Table of ionisation energy and band gap for sheets that contain zirconium

Values of ionisation energy and band gap for 14 sheets that contain zirconium. They were calculated in CP2K with optB88-vdW.

| crystal | form | ionisation energy (eV) | band gap (eV) |
|---|---|---|---|
| Zr2HfTiSe8 | single layer | 5.7 | 0.2 |
| ZrHfSnS6 | single layer | 6.8 | 1.0 |
| ZrSe2 | single layer | 5.8 | 0.5 |
| ZrS2 | turned 180°, S over a deeper S | 6.8 | 1.1 |
| ZrHf4TiS12 | single layer | 6.7 | 0.9 |
| ZrHfSnSe6 | single layer | 6.0 | 0.4 |
| ZrSnS4 | single layer | 6.8 | 0.2 |
| ZrNCl | 2 layers | 6.9 | 1.8 |
| ZrHf2S6 | 2 layers | 6.8 | 1.2 |
| ZrIN | single layer | 5.5 | 0.8 |
| ZrO2 | single layer | 8.1 | 4.4 |
| ZrHfSe2S2 | single layer | 6.1 | 0.8 |
| Zr2PtSnS8 | single layer | 6.6 | 0.9 |
| ZrHfS4 | 3 layers | 6.8 | 1.1 |

A higher ionisation energy mostly goes with a larger band gap in this table. Compare ZrSnS4 with ZrIN. ZrSnS4 has the higher ionisation energy (6.8 eV against 5.5 eV), but its band gap is smaller (0.2 eV against 0.8 eV).